## Crystals of space group P4/nmm that contain selenium: formation energy and lattice parameter a

The table lists the formation energy and lattice parameter a of 6 crystals of space group P4/nmm that contain selenium, as calculated with LDA in CP2K. The column of mean atomic masses is taken from the formulas and does not stem from the calculations.

<table>
<tr><th>crystal</th><th>formation energy (eV/atom)</th><th>a (Å)</th><th>mean atomic mass (u)</th></tr>
<tr><td>As2Se2O</td><td>-0.343</td><td>3.658</td><td>64.8</td></tr>
<tr><td>Sb2Se2O</td><td>-0.539</td><td>3.924</td><td>83.5</td></tr>
<tr><td>Cd2SeS</td><td>-0.513</td><td>3.885</td><td>84.0</td></tr>
<tr><td>NiSe</td><td>-0.205</td><td>3.516</td><td>68.8</td></tr>
<tr><td>Zn2SeS</td><td>-0.529</td><td>3.613</td><td>60.4</td></tr>
<tr><td>P2Se2O</td><td>-0.217</td><td>3.509</td><td>47.2</td></tr>
</table>

The formation energy ranges from -0.539 eV/atom for Sb2Se2O to -0.205 eV/atom for NiSe. Where the formation energy is higher, the lattice parameter a is, as a rule, smaller. This tendency is not followed by As2Se2O and Zn2SeS. Although As2Se2O has the higher formation energy (-0.343 eV/atom against -0.529 eV/atom), its lattice parameter a is larger (3.658 Å against 3.613 Å). In the series P2Se2O -0.217 eV/atom, As2Se2O -0.343 eV/atom, Sb2Se2O -0.539 eV/atom, a single element is replaced by the next one down its group, and the formation energy falls at each step.